I ran PW91 calculations in GPAW for 10 crystals of three elements, and the table gives their Fermi velocity and density. Mean atomic masses are taken from the formulas and are not calculated results.

| crystal | mean Fermi velocity (×10⁵ m/s) | density (g/cm³) | mean atomic mass (u) |
|---|---|---|---|
| ZrTaSi2 (R-3m) | 4.96 | 7.4 | 82.1 |
| TaPbSe2 (P-6m2) | 5.14 | 9.1 | 136.5 |
| Ni2SiGe (Pmm2) | 5.77 | 7.2 | 54.5 |
| ZrVC2 (R-3m) | 3.86 | 6.3 | 41.5 |
| TaNbGe2 (Pmm2) | 6.00 | 10.1 | 104.8 |
| HfAlC2 (P4/mmm) | 4.27 | 8.2 | 57.4 |
| TiZn2Ni (Heusler) | 2.80 | 7.3 | 59.3 |
| Al2CoRu (Heusler) | 4.71 | 7.0 | 53.5 |
| HfTaC2 (P4/mmm) | 7.81 | 13.4 | 95.9 |
| TaWC2 (P4/mmm) | 8.10 | 14.9 | 97.2 |

Where the Fermi velocity is higher, the density is mostly higher too. An exception to this is Ni2SiGe. Its Fermi velocity (5.77 ×10⁵ m/s) is higher than that of HfAlC2 (4.27 ×10⁵ m/s), yet its density (7.2 g/cm³) is lower than the 8.2 g/cm³ of HfAlC2. The same kind of exception appears when I compare Al2CoRu with TiZn2Ni. The Fermi velocity of Al2CoRu is 4.71 ×10⁵ m/s and that of TiZn2Ni is 2.80 ×10⁵ m/s, so Al2CoRu has the higher Fermi velocity. Even so, the density of Al2CoRu (7.0 g/cm³) is lower than that of TiZn2Ni (7.3 g/cm³). The highest Fermi velocity in the table belongs to TaWC2 (8.10 ×10⁵ m/s), the lowest to TiZn2Ni (2.80 ×10⁵ m/s). Crystals that contain tantalum (5 of them) average 6.40 ×10⁵ m/s in Fermi velocity, while the others average 4.28 ×10⁵ m/s.